Computed Poisson's ratio, bulk modulus, volume per atom and elastic constant C33 of crystals that contain boron

Here are the calculated Poisson's ratio, bulk modulus, volume per atom and elastic constant C33 for 14 crystals that contain boron, obtained with LDA in CP2K 2026.2. Calculated with LDA, volumes are usually slightly smaller than measured, so the densities are slightly higher than measured.

| crystal | Poisson's ratio | bulk modulus (GPa) | volume per atom (Å³) | C33 (GPa) |
|---|---|---|---|---|
| ScBSe3 (I-4m2) | 0.29 | 90.34 | 19.443 | 171.7 |
| AlB2AsP2 (I-4m2) | 0.20 | 126.22 | 14.621 | 257.3 |
| InBP2 (P-4m2) | 0.29 | 104.61 | 17.247 | 199.7 |
| InBPN (P-6m2) | 0.33 | 73.60 | 16.717 | 23.2 |
| TiB2 (P6/mmm) | 0.12 | 281.00 | 8.156 | 509.1 |
| BP (P-6m2) | 0.23 | 73.43 | 15.461 | 26.0 |
| B4PN3 (P-6m2) | 0.25 | 110.11 | 10.397 | 29.8 |
| MgB2 (P6/mmm) | 0.17 | 150.71 | 9.363 | 274.1 |
| InBP2 (R3m) | 0.29 | 90.53 | 17.554 | 251.2 |
| BSbO4 (I-4) | 0.28 | 40.45 | 12.618 | 53.4 |
| BN (R3m) | 0.22 | 139.88 | 8.709 | 29.9 |
| AlBAs2 (R3m) | 0.22 | 93.06 | 17.678 | 237.7 |
| GaB2SbAs2 (P3m1) | 0.20 | 100.19 | 17.577 | 242.0 |
| B3SbAsP (P3m1) | 0.15 | 135.96 | 13.978 | 338.0 |

The Poisson's ratio is highest for InBPN (0.33) and lowest for TiB2 (0.12). The bulk modulus and the Poisson's ratio mostly run opposite: where the bulk modulus is higher, the Poisson's ratio tends to be lower. An exception is InBP2 (P-4m2): its bulk modulus is higher than that of BP (104.61 GPa against 73.43 GPa), yet its Poisson's ratio is higher (0.29 against 0.23). A further exception is B4PN3 compared with AlBAs2. B4PN3 has the higher bulk modulus (110.11 GPa versus 93.06 GPa), while its Poisson's ratio of 0.25 is higher than that of AlBAs2, which is 0.22. The mean Poisson's ratio is 0.30 for the 3 crystals that contain indium and 0.21 for the remainder. With bulk moduli of 73.60 GPa and 73.43 GPa, InBPN and BP are close in bulk modulus, yet their Poisson's ratios of 0.33 and 0.23 are not.